Point defects in crystals that contain hafnium: distance to the site's neighbours, density of states near the Fermi level and change in volume per atom

Here are 11 point defects in crystals that contain hafnium. The columns show distance to the site's neighbours, density of states near the Fermi level and change in volume per atom. These are calculated values. The method is r2SCAN, and the program is the unnamed code.

```
crystal	crystal structure	defect	mean distance to neighbours (Å)	DOS within 0.4 eV of the Fermi level (states/eV per atom)	change in volume (%)
Hf3Si2	P4/mbm	8.33% Nb	2.719	0.585	-1.2
Zr2HfTiSi4	Pm	12.5% Nb	2.686	0.316	-1.0
Zr3HfC4	Cmmm	Mo-doped, −2.4% biaxial strain in the (110) plane, cell of 32 atoms	2.250	0.201	-0.8
HfTaNbC3	I4mm	Mo-doped, cell of 30 atoms	2.272	0.293	-0.4
HfTiSi2Ge2	F222	25% Sc	2.800	0.355	0.3
HfNbAlC	P-6m2	8.33% Zr	2.292	0.297	0.8
HfTa2C3	Immm	Zr-doped, cell of 30 atoms	2.305	0.256	1.1
ZrHfN2	Pm	B-doped, cell of 24 atoms	2.286	0.288	1.6
Zr4Hf	P-6m2	25% Y	3.319	0.973	1.7
Hf3CN2	Immm	P-doped, cell of 30 atoms	2.433	0.255	2.9
Hf2CO	R-3m	25% S	2.451	0.297	5.0
```

Compare the density of states near the Fermi level with the distance to the site's neighbours. Crystals with a higher density of states near the Fermi level mostly have a larger distance to the site's neighbours too. This is a tendency, not a rule. Not every pair fits. Mo-doped HfTaNbC3 has the higher density of states near the Fermi level, 0.293 states/eV per atom compared with 0.255 states/eV per atom for P-doped Hf3CN2. Its distance to the site's neighbours, 2.272 Å, is smaller than the 2.433 Å of P-doped Hf3CN2.